# Comparison of films with (100) faces by ionisation energy, electron affinity and minimum direct gap

Below are 7 films with (100) faces with their ionisation energy, electron affinity and minimum direct gap, each calculated in VASP using rVV10. Structure relaxation precedes these calculations and uses r2SCAN.

| crystal | crystal structure | film | ionisation energy (eV) | electron affinity (eV) | minimum direct gap (eV) |
|---|---|---|---|---|---|
| SrBrF(100) | P4/nmm | 6.3 Å | 5.5 | 2.05 | 3.42 |
| Si3Sn(100) | Pmn2_1 | 4.0 Å, H-capped | 5.1 | 3.13 | 2.01 |
| Zn3TeSeS(100) | Imm2 | 6.1 Å | 5.3 | 3.97 | 1.35 |
| Ag3PSe4(100) | Pmn2_1 | 3.9 Å | 5.4 | 4.27 | 1.14 |
| AlGa2Sb3(100) | Imm2 | 8.7 Å | 4.7 | 4.10 | 0.72 |
| YSc4N5(100) | C2/m | 18.6 Å | 4.1 | 3.73 | 0.37 |
| Ba2SnPbO6(100) | I4/m | 11.8 Å | 6.0 | 5.81 | 0.33 |

Of all entries, SrBrF(100) has the largest minimum direct gap, 3.42 eV, and Ba2SnPbO6(100) the smallest, 0.33 eV. Across the table, minimum direct gaps and electron affinities mostly move in opposite directions. Compare Ag3PSe4(100) with YSc4N5(100): the minimum direct gap of Ag3PSe4(100) is larger at 1.14 eV (against 0.37 eV), but its electron affinity of 4.27 eV is larger than the 3.73 eV of YSc4N5(100).